Here we compare 10 crystals of four elements by their net spin moment per atom and density of states near the Fermi level. All values come from calculations with PBEsol in GPAW 26.7.0. PBE provides the relaxed crystal structures that these calculations start from.

```
crystal	net moment per atom (μB)	DOS within 0.2 eV of the Fermi level (states/eV per atom)
LaLu2TiO6 (P3m1)	0.10	0.2
Mn2CuAuAs2 (P-4m2)	1.12	0.5
Sc3V3Tl2C2 (P-4m2)	0.28	0.6
Ca2FeMoBi4 (P-4m2)	0.30	0.7
Mn5NiGeSn (Amm2)	1.09	0.9
CrFeNiPt (P4mm)	0.87	1.0
MnFePdPt (Pmmm)	1.87	1.1
MnFeCo3Ni3 (P4mm)	1.49	1.1
NiSnPF (P4/mmm)	0.19	1.1
CeTi2Ga2Sb (P4mm)	0.13	1.7
```

The net spin moment per atom ranges from 0.10 μB for LaLu2TiO6 to 1.87 μB for MnFePdPt. The density of states near the Fermi level does not follow the net spin moment per atom in any clear way here. If we average over the 4 crystals that contain manganese, we obtain a net spin moment per atom of 1.39 μB. The remaining crystals give 0.31 μB.